# The longitudinal speed of sound and transverse speed of sound of crystals that contain platinum

We calculated the longitudinal speed of sound and transverse speed of sound of 15 crystals that contain platinum. The method was PET-OMAD-S, and the program was UPET 0.3.1. The results fill the table below. Unlike the other values, the mean atomic mass is fixed by the formula alone.

```
crystal               longitudinal speed of sound (km/s)  transverse speed of sound (km/s)  mean atomic mass (u)
PtRhPb4 (I422)                                     2.895                               1.3                187.80
Au3Pt (Cu3Au type)                                 3.355                               1.2                196.50
AuPt3 (Cu3Au type)                                 3.729                               1.4                195.55
ZnPtTeSe (P4/mmm)                                  3.844                               1.8                116.76
YPtAs (half-Heusler)                               4.164                               2.0                119.64
Pt6RhIr (P-6m2)                                    4.242                               1.8                183.20
Pt8Si3Ge (P4/mmm)                                  4.295                               1.9                143.13
Ta6AlPt (Pm-3)                                     4.399                               2.3                163.47
Pt3Rh (Cu3Au type)                                 4.438                               2.1                172.04
YSc3Pt4Sb4 (P-43m)                                 4.473                               2.4                124.26
Ta3Nb3GaPt (R-3)                                   4.619                               2.4                135.80
Pt4As7N (R3)                                       4.685                               2.6                109.90
PtSi (Pnma)                                        4.711                               2.3                111.58
TaPtSi2 (P4/mmm)                                   4.724                               2.1                108.05
Nb5Pt3Si8 (Pm)                                     5.339                               2.5                 79.65
```

The transverse speed of sound and the longitudinal speed of sound tend to rise together. Where the transverse speed of sound is higher, the longitudinal speed of sound is usually higher too. The tendency does not hold for YSc3Pt4Sb4 and TaPtSi2. With 2.4 km/s against 2.1 km/s, YSc3Pt4Sb4 has the higher transverse speed of sound, but with 4.473 km/s against 4.724 km/s, its longitudinal speed of sound is lower. The transverse speed of sound ranges from 1.2 km/s for Au3Pt up to 2.6 km/s for Pt4As7N.